Calculated densities of states near the Fermi level for crystals of space group Imm2

The densities of states near the Fermi level shown for the following 16 crystals of space group Imm2 were obtained by calculation, with LDA as the method and FLEUR MaX-R8.1 as the code. Structural relaxation was done beforehand, with PBEsol. Mean atomic masses are derived from the formulas and are not outputs of the calculations. Some of these crystals exist only on paper, and calculations of this kind do not show which of them can be made.

\begin{tabular}{lrr}
\hline
crystal & mean atomic mass (u) & DOS within 0.2 eV of the Fermi level (states/eV per atom) \\
\hline
Zr4HfCN4 & 61.14 & 0.311 \\
TaMoN2 & 76.23 & 0.340 \\
Al3Co & 34.97 & 0.347 \\
Ti2NbCN2 & 38.11 & 0.368 \\
Ti2WCN2 & 53.27 & 0.403 \\
Ti2MoCN2 & 38.62 & 0.412 \\
Ti2VCN2 & 31.12 & 0.459 \\
Nb2CrCN2 & 46.31 & 0.472 \\
NbCrWN3 & 61.79 & 0.484 \\
CrW2CN2 & 76.62 & 0.545 \\
Ca2MgHgPd & 82.29 & 0.575 \\
CoCu3 & 62.39 & 0.736 \\
TiNbMo2 & 83.17 & 0.838 \\
CoAg3 & 95.64 & 1.011 \\
CoRu3 & 90.54 & 1.127 \\
FeCoPt & 103.29 & 1.380 \\
\hline
\end{tabular}

In most cases, a crystal whose density of states near the Fermi level is higher also has a higher mean atomic mass. The trend does not hold for Ti2VCN2 and Zr4HfCN4. Although Ti2VCN2 has a higher density of states near the Fermi level (0.459 states/eV per atom versus 0.311 states/eV per atom), its mean atomic mass is lower, at 31.12 u compared with 61.14 u. The mean density of states near the Fermi level is 0.920 states/eV per atom among the 5 crystals that contain cobalt and 0.473 states/eV per atom among those that do not. At 1.380 states/eV per atom, the density of states near the Fermi level of FeCoPt is the highest in the set. At the other end is Zr4HfCN4, with 0.311 states/eV per atom.